We start with a table of 9 point defects in crystals that contain silicon. Its columns show the distance to the site's neighbours, change in volume per atom and density of states near the Fermi level, each calculated with VASP 6.6.1 at the r2SCAN level.

```
crystal,crystal structure,defect,mean distance to neighbours (Å),change in volume (%),DOS within 0.4 eV of the Fermi level (states/eV per atom)
Si4C,I-4m2,6.25% Sb,2.4913,3.06,0.132
TaSiC2,P3m1,25% In,2.1549,2.13,0.231
NbSi2,P6_222,11.1% Sc,2.7397,1.09,0.274
Pd2Si,P-62m,11.1% Ga,2.5354,0.75,0.247
MoSiC2,P6_3mc,6.25% N,1.9392,-0.89,0.464
ZrTiSi4,F222,25% W,2.7426,-1.08,0.266
Ti3SiC2,P6_3/mmc,25% N,2.1273,-1.55,0.335
Si3Pb,P-4m2,"Al-doped, cell of 32 atoms",2.4482,-1.56,0.192
Si7Sn3,I-4m2,16.7% Al,2.6324,-1.99,0.119
```

Sorting the table by density of states near the Fermi level does not put the change in volume per atom into any recognisable order. The change in volume per atom ranges from −1.99 % for Si7Sn3 with 16.7% Al up to 3.06 % for Si4C with 6.25% Sb.